This table collects the mean nearest-neighbour distance and band gap of 12 crystals of space group Pnma. Each value was calculated in CP2K 2026.2 with PBE+D3(BJ).

\begin{tabular}{lrr}
\hline
crystal & mean nearest-neighbour distance (Å) & band gap (eV) \\
\hline
H3OF & 1.121 & 6.81 \\
LiMgN & 2.092 & 2.32 \\
BiSBr & 2.790 & 1.79 \\
BiSCl & 2.754 & 1.70 \\
LiMgAs & 2.601 & 1.67 \\
Rb3LiGe4 & 2.962 & 0.95 \\
Sb2Se3 & 2.710 & 0.70 \\
Ca2Si & 3.004 & 0.20 \\
SrInSn & 3.147 & 0.00 \\
SrInGe & 2.978 & 0.00 \\
SrGaIn & 2.996 & 0.00 \\
SrInPb & 3.208 & 0.00 \\
\hline
\end{tabular}

For most pairs of crystals, the one with the larger band gap has the smaller mean nearest-neighbour distance. The comparison of BiSBr with LiMgAs departs from the trend: the band gap is 1.79 eV for BiSBr and 1.67 eV for LiMgAs, but the mean nearest-neighbour distance is 2.790 Å and 2.601 Å, so BiSBr has the larger value. The mean nearest-neighbour distance ranges from 1.121 Å for H3OF to 3.208 Å for SrInPb. The series SrInGe 2.978 Å, SrInSn 3.147 Å, SrInPb 3.208 Å differs in only one element, taken from successive rows of the same group. The mean nearest-neighbour distance rises at each step.